## Table of birefringence and elastic constant C44 for crystals that contain aluminium

This table collects calculated birefringence and elastic constant C44 for 20 crystals that contain aluminium. All values come from PBE calculations carried out in VASP 6.6.1. Calculations of this kind do not show whether all of these crystals can be made, and some exist only on paper.

| crystal | structure | birefringence, extraordinary less ordinary index | C44 (GPa) |
|---|---|---|---|
| ScAlAg2O4 | P-3m1 | −0.0811 | 16 |
| CsAlS2 | Fd-3m | 0.0000 | 23 |
| Al2CdTe4 | spinel | 0.0000 | 30 |
| ScAlN2 | R3m | −0.0617 | 34 |
| Na2LiAlF6 | Fm-3m | 0.0000 | 39 |
| K2LiAlF6 | Fm-3m | 0.0000 | 41 |
| Al5AuS8 | F-43m | 0.0000 | 50 |
| Mg4Al6SO12 | I-43m | 0.0000 | 52 |
| LiAl5S8 | F-43m | 0.0000 | 57 |
| LuSc2AlO6 | R3 | −0.0721 | 83 |
| Sc3AlO6 | R3 | −0.0734 | 90 |
| GaAlN2 | R3m | −0.0022 | 95 |
| ScAlInN3 | P3m1 | 0.0104 | 102 |
| Al5GaN6 | R3 | 0.0474 | 107 |
| Al5GaN6 | P31m | 0.0462 | 107 |
| ScAl2InN4 | I-4 | −0.0575 | 109 |
| ZnAl4CdO8 | F-43m | 0.0000 | 110 |
| AlBN2 | P3m1 | −0.0090 | 121 |
| YScAl2O6 | P-3m1 | −0.0568 | 130 |
| LaAlO3 | cubic perovskite | 0.0000 | 151 |

The birefringence ranges from -0.0811 for ScAlAg2O4 to 0.0474 for Al5GaN6 (R3). Within this set, knowing the elastic constant C44 of a crystal says little about its birefringence.

A mean birefringence of -0.0560 is found for the 7 crystals that contain scandium, and one of 0.0063 for the remainder. Close agreement in elastic constant C44 between Al5GaN6 (R3) and ScAl2InN4 (107 GPa against 109 GPa) is not matched in birefringence, where the values are 0.0474 and -0.0575.